Crystals that contain fluorine: calculated mean nearest-neighbour distance and band gap

Gathered in the table are 11 crystals that contain fluorine, together with their mean nearest-neighbour distance and band gap as calculated with SIESTA using vdW-DF-cx.

| crystal | mean nearest-neighbour distance (Å) | band gap (eV) |
|---|---|---|
| K2NiF4 (I4/mmm) | 2.1984 | 0.5 |
| ScAuH2F2 (R3m) | 1.9223 | 0.0 |
| Cu2NF (P-4m2) | 1.9453 | 0.0 |
| K2IrF6 (P-3m1) | 2.1522 | 0.0 |
| CaZnF4 (Cmmm) | 2.0811 | 5.3 |
| SrCdF4 (P4/nmm) | 2.4150 | 3.8 |
| ScCuH2F2 (R3m) | 1.9116 | 0.0 |
| LiIrF6 (R-3) | 1.9242 | 0.0 |
| K2MgF4 (I4/mmm) | 2.1993 | 6.6 |
| Rb2NaRhF6 (Fm-3m) | 2.2236 | 1.9 |
| SrF2 (fluorite) | 2.5005 | 7.0 |

Taken together, the entries show the mean nearest-neighbour distance growing with the band gap in most cases, so that a larger band gap mostly goes with a larger mean nearest-neighbour distance. One departure from the trend concerns CaZnF4 and K2NiF4. Although the band gap of CaZnF4 is larger, at 5.3 eV compared with 0.5 eV, its mean nearest-neighbour distance is smaller, 2.0811 Å against 2.1984 Å. Calculations of this kind do not show whether all of these crystals can be made, and some of them exist only on paper.